### Calculated defect formation energy and density of states near the Fermi level of point defects in crystals that contain nickel

Listed below are 12 point defects in crystals that contain nickel with their defect formation energy and density of states near the Fermi level. All values were calculated with PBEsol, using Quantum ESPRESSO.

| crystal | crystal structure | defect | defect formation energy (eV) | DOS within 0.4 eV of the Fermi level (states/eV per atom) |
|---|---|---|---|---|
| AlCoNi | P3m1 | Ni-on-Co antisite, cell of 27 atoms | −0.24 | 0.973 |
| NiS | NiAs type | S vacancy, cell of 35 atoms | 0.30 | 0.743 |
| CaMgNi4 | F-43m | B interstitial, cell of 25 atoms | 0.93 | 0.804 |
| Ni2AuSn | Heusler | Au vacancy, cell of 31 atoms | 1.15 | 0.562 |
| HfCoNiSi2 | I-4m2 | Ni-on-Si antisite, cell of 25 atoms | 1.42 | 0.675 |
| Al4CoNiRh2 | P4/mmm | Al-on-Co antisite, cell of 32 atoms | 1.42 | 0.454 |
| CaNi2 | cubic Laves | Ca-on-Ni antisite, cell of 24 atoms | 2.06 | 0.713 |
| Be4NiSi | F-43m | Be-on-Ni antisite, cell of 24 atoms | 2.11 | 0.236 |
| TaNiSi | half-Heusler | Si-on-Ni antisite, cell of 24 atoms | 2.32 | 0.560 |
| Ni3PdSi4 | Pm | Si-on-Ni antisite (site 3 of 3), cell of 32 atoms | 2.56 | 0.326 |
| TiNiSi4 | R-3m | Ti vacancy, cell of 23 atoms | 2.71 | 0.327 |
| Al6CoNi2Ru3 | P-3m1 | Al vacancy (next to 6 Al, 3 Co, 1 Ni and 4 Ru), cell of 35 atoms | 3.80 | 0.365 |

A higher defect formation energy tends to go with a lower density of states near the Fermi level, though not in every case. The Al vacancy in Al6CoNi2Ru3 goes against this. Its defect formation energy is higher than that of the Be-on-Ni antisite in Be4NiSi (3.80 eV against 2.11 eV), yet its density of states near the Fermi level is higher (0.365 states/eV per atom against 0.236 states/eV per atom). A further exception is the Ca-on-Ni antisite in CaNi2 against the Au vacancy in Ni2AuSn. Its defect formation energy is higher, 2.06 eV to 1.15 eV, but its density of states near the Fermi level, 0.713 states/eV per atom, is higher than the 0.562 states/eV per atom of the Au vacancy in Ni2AuSn. Among the crystals, the 5 that contain silicon average 0.425 states/eV per atom in density of states near the Fermi level. The others average 0.659 states/eV per atom.